**Computed density of states near the Fermi level and volume per atom for a set of crystals that contain indium**

For each of 17 crystals that contain indium, the table gives the density of states near the Fermi level and volume per atom as calculated with r2SCAN in the unnamed code.

| crystal | DOS within 0.2 eV of the Fermi level (states/eV per atom) | volume per atom (Å³) |
|---|---|---|
| In2CN (R-3m) | 0.41 | 13.205 |
| InCu6Sn (P-6m2) | 0.29 | 13.938 |
| V5In (Cmmm) | 0.75 | 14.482 |
| InAuPd2 (P3m1) | 0.44 | 17.390 |
| InSiB (P6_3/mmc) | 0.23 | 17.429 |
| GaInP2 (R-3m) | 0.50 | 18.712 |
| In4PIO4 (C2/m) | 0.26 | 18.911 |
| In2Ni (CdI2 type) | 0.60 | 19.207 |
| InCuSe2 (R-3m) | 0.45 | 20.248 |
| In2Au3 (P-3m1) | 0.26 | 21.206 |
| In2Pd (P4/mmm) | 0.36 | 21.282 |
| Ga2In2As3N (R3m) | 0.08 | 22.183 |
| YSc2InAs4 (I4/mmm) | 0.10 | 22.480 |
| La2InNi2 (P4/mbm) | 0.66 | 22.540 |
| LaInPd (P-62m) | 0.73 | 24.177 |
| In2AuSn (P-6m2) | 0.44 | 24.695 |
| InSnBi (I4mm) | 0.51 | 28.564 |

The volume per atom does not follow the density of states near the Fermi level in any consistent way here.